Listed below are 9 films with (100) faces. Their surface energy and mean nearest-neighbour distance were calculated in SevenNet with SevenNet-0.

| crystal | crystal structure | film | surface energy (J/m²) | mean nearest-neighbour distance (Å) |
|---|---|---|---|---|
| KNi2Se2(100) | I4/mmm | 5.8 Å | 0.132 | 2.4988 |
| K2MgCl4(100) | I4/mmm | 4.9 Å | 0.133 | 2.6678 |
| BaAl4(100) | I4/mmm | 13.7 Å | 0.562 | 2.8602 |
| Ga5SbP4(100) | I-4m2 | 7.9 Å | 0.586 | 2.3746 |
| In2O3(100) | C2/m | 17.4 Å | 0.650 | 2.1155 |
| PdRuGe2(100) | P2_1 | 14.5 Å | 0.676 | 2.5049 |
| Sr2MgWO6(100) | I4/m | 11.3 Å | 1.218 | 2.0287 |
| Ni4Pd(100) | C2/m | 3.6 Å | 1.739 | 2.3875 |
| Mn2AlB2(100) | Cmmm | 5.7 Å | 2.553 | 2.0166 |

Mn2AlB2(100) has the highest surface energy (2.553 J/m²), and KNi2Se2(100) has the lowest surface energy (0.132 J/m²). Where mean nearest-neighbour distance is larger, surface energy is mostly lower. An exception is BaAl4(100): its mean nearest-neighbour distance is larger than that of KNi2Se2(100) (2.8602 Å against 2.4988 Å), yet its surface energy is higher (0.562 J/m² against 0.132 J/m²). A further exception: although the mean nearest-neighbour distance of PdRuGe2(100) (2.5049 Å) is larger than that of Ga5SbP4(100) (2.3746 Å), the surface energy of PdRuGe2(100) (0.676 J/m²) is higher than that of Ga5SbP4(100) (0.586 J/m²). Despite close mean nearest-neighbour distance values of 2.3746 Å and 2.3875 Å, Ga5SbP4(100) and Ni4Pd(100) differ clearly in surface energy: 0.586 J/m² and 1.739 J/m².